**Films that contain cadmium and their calculated surface energy, band gap and mean nearest-neighbour distance**

We calculate the surface energy, band gap and mean nearest-neighbour distance of 6 films that contain cadmium with LDA, using GPAW, and collect the values in the table below.

```
crystal,crystal structure,film,surface energy (J/m²),band gap (eV),mean nearest-neighbour distance (Å)
Cd2TeSe(11-20),P3m1,6.6 Å,0.35,1.67,2.600
CdS(001),rock salt,13.5 Å,0.48,0.00,2.632
CdSe(110),rock salt,4.0 Å,0.51,0.65,2.560
ZnCd2SeS2(010),Cm,6.0 Å,0.54,1.71,2.343
CdF2(110),fluorite,9.4 Å,0.76,2.85,2.252
LiCd(001),Fd-3m,11.3 Å,0.92,0.00,2.778
```

Where the band gap is larger, the mean nearest-neighbour distance is mostly smaller. An exception is Cd2TeSe(11-20): its band gap of 1.67 eV is larger than that of CdSe(110) (0.65 eV), while its mean nearest-neighbour distance of 2.600 Å is larger than that of CdSe(110) (2.560 Å).